### Table of formation energy and maximum atomic spin moment for crystals of space group Cmm2

Below are the formation energy and maximum atomic spin moment of 6 crystals of space group Cmm2. Each value was computed with PBE in Quantum ESPRESSO.

```
crystal     formation energy (eV/atom)  max. spin moment of an atom (μB)
HfTiTa2O8                      −2.9263                               0.7
Ni3Pt5                         −0.0439                               0.9
ZrHfTiVO8                      −3.0023                               0.8
HfTiTaNbO8                     −2.8973                               0.6
Co7Ru                           0.0825                               1.8
MnCo7                           0.0611                               2.7
```

The maximum atomic spin moment ranges from 0.6 μB for HfTiTaNbO8 to 2.7 μB for MnCo7. There is a general tendency for the maximum atomic spin moment to be larger where the formation energy is higher. Compare HfTiTaNbO8 (formation energy −2.8973 eV/atom, maximum atomic spin moment 0.6 μB) with ZrHfTiVO8 (formation energy −3.0023 eV/atom, maximum atomic spin moment 0.8 μB). The formation energy is higher for HfTiTaNbO8, but the maximum atomic spin moment is smaller, contrary to the tendency.

Calculations of this kind do not show whether all of these crystals can be made. Some of them exist only on paper.